Fermi velocity and density of states near the Fermi level for crystals of two elements

This table collects calculated Fermi velocity and density of states near the Fermi level for 12 crystals of two elements, obtained with r2SCAN as implemented in Quantum ESPRESSO. With PBEsol, the crystal structures had been relaxed prior to the calculations reported here. From the formula alone follows the mean atomic mass, so this column is not a calculated result.

```
crystal    structure  mean Fermi velocity (×10⁵ m/s)  mean atomic mass (u)  DOS within 0.2 eV of the Fermi level (states/eV per atom)
ZrHf         WC type                            3.67                134.86                                                       0.76
FeSi        P6_3/mmc                            4.17                 41.97                                                       0.63
Cd3N           P-6m2                            5.06                 87.81                                                       0.51
CoSi       NiAs type                            5.66                 43.51                                                       0.47
MoC          WC type                            5.90                 53.98                                                       0.19
CoSi     zinc blende                            6.32                 43.51                                                       0.45
TaMo3         P4/mmm                            7.35                117.20                                                       0.44
TaW3           Fm-3m                            7.87                183.12                                                       0.38
CuPt            R-3m                            8.44                129.31                                                       0.36
ZnAu3     Cu3Au type                           10.47                164.07                                                       0.30
BP         NiAs type                           11.23                 20.89                                                       0.25
Al3Ag     Cu3Au type                           13.49                 47.20                                                       0.33
```

There is a tendency for the Fermi velocity to be lower where the density of states near the Fermi level is higher. One case against the tendency: CuPt, with a higher density of states near the Fermi level than MoC (0.36 states/eV per atom against 0.19 states/eV per atom), has a Fermi velocity of 8.44 ×10⁵ m/s, which is higher than the 5.90 ×10⁵ m/s of MoC. Of all entries, Al3Ag has the highest Fermi velocity (13.49 ×10⁵ m/s) and ZrHf the lowest (3.67 ×10⁵ m/s).